Calculated Debye temperature and volume per atom of crystals that contain barium

For 14 crystals that contain barium, the table lists Debye temperature and volume per atom. These are calculated values, obtained with PET-OMAD-S in UPET. The calculations don't establish that all of these crystals can be made. Some are purely hypothetical.

| crystal | structure | elastic Debye temperature (K) | volume per atom (Å³) |
|---|---|---|---|
| Ba2TaGaO6 | P4/mmm | 492 | 13.2 |
| BaSrFe4P4 | Cmmm | 412 | 16.6 |
| Ba2AlGaSi2H2 | Cm | 347 | 20.2 |
| BaSrCu4O4 | I-4m2 | 274 | 15.3 |
| Ba2WMoO8 | I-4 | 271 | 16.5 |
| Ba2SnS3 | P-3m1 | 245 | 29.3 |
| Ba3PbF8 | Pm-3m | 229 | 18.9 |
| Ba3SrBr2N2 | Pm | 218 | 27.3 |
| BaSr3Cl8 | Pm-3m | 217 | 28.5 |
| BaSrCa2Sn2 | Pmn2_1 | 205 | 35.1 |
| BaGe2Sn | Cmcm | 192 | 26.7 |
| Ba5Br8Cl2 | P4/n | 155 | 34.1 |
| BaPd | Cmcm | 153 | 29.1 |
| BaSr2Hg3 | P-3m1 | 149 | 31.5 |

Ba2TaGaO6 has the highest Debye temperature in the table, at 492 K, and BaSr2Hg3 the lowest, at 149 K. The table suggests that the Debye temperature tends to be lower in crystals whose volume per atom is larger, at least as a rule. Take Ba2SnS3 and BaGe2Sn, which do not fit: the volume per atom of Ba2SnS3 is larger (29.3 Å³, against 26.7 Å³ for BaGe2Sn), whilst its Debye temperature is higher (245 K, against 192 K). The same happens with BaSrCa2Sn2 and BaPd. BaSrCa2Sn2 has the larger volume per atom, at 35.1 Å³ compared with 29.1 Å³, and yet its Debye temperature is higher, at 205 K compared with 153 K for BaPd.